Table of net spin moment per atom outside the frozen 4f shells, volume per atom and formation energy for crystals that contain samarium

The following table covers 7 crystals that contain samarium. The net spin moment per atom outside the frozen 4f shells, volume per atom and formation energy given there were calculated in VASP 6.6.1 with PBE. I should add that the mean atomic mass comes from the formula, not from the calculations.

| crystal | net moment per atom, without frozen 4f (μB) | volume per atom (Å³) | formation energy (eV/atom) | mean atomic mass (u) |
|---|---|---|---|---|
| SmFe2Ni3P3 (Cmcm) | 0.000 | 13.30 | -0.752 | 59.0 |
| Sm4Fe3B6 (R-3m) | 0.187 | 14.31 | -0.336 | 64.1 |
| Sm2Ga3Co14B2 (C2/m) | 0.671 | 12.63 | -0.153 | 64.6 |
| Sm2NiSi4 (Cmcm) | 0.000 | 19.68 | -0.505 | 67.4 |
| La3SmNi4Si4 (P4mm) | 0.000 | 19.70 | -0.720 | 76.2 |
| SmCo6Sn6 (P6/mmm) | 0.000 | 16.76 | -0.140 | 93.6 |
| Sm11In9Ni4 (Cmmm) | 0.000 | 25.12 | -0.512 | 121.8 |

- In the table, Sm11In9Ni4 has the largest volume per atom and Sm2Ga3Co14B2 the smallest volume per atom, with values of 25.12 Å³ and 12.63 Å³ respectively.
- The mean atomic mass and the volume per atom tend to rise together: crystals with a higher mean atomic mass mostly show a larger volume per atom.
- For Sm2Ga3Co14B2 and SmFe2Ni3P3 the tendency is reversed. The mean atomic mass is 64.6 u for Sm2Ga3Co14B2 and 59.0 u for SmFe2Ni3P3, while the volume per atom is 12.63 Å³ and 13.30 Å³, so that the volume per atom of Sm2Ga3Co14B2 is smaller despite its higher mean atomic mass.
- Averaged over the 4 crystals that contain nickel, the volume per atom is 19.45 Å³. For the remaining crystals it is 14.57 Å³.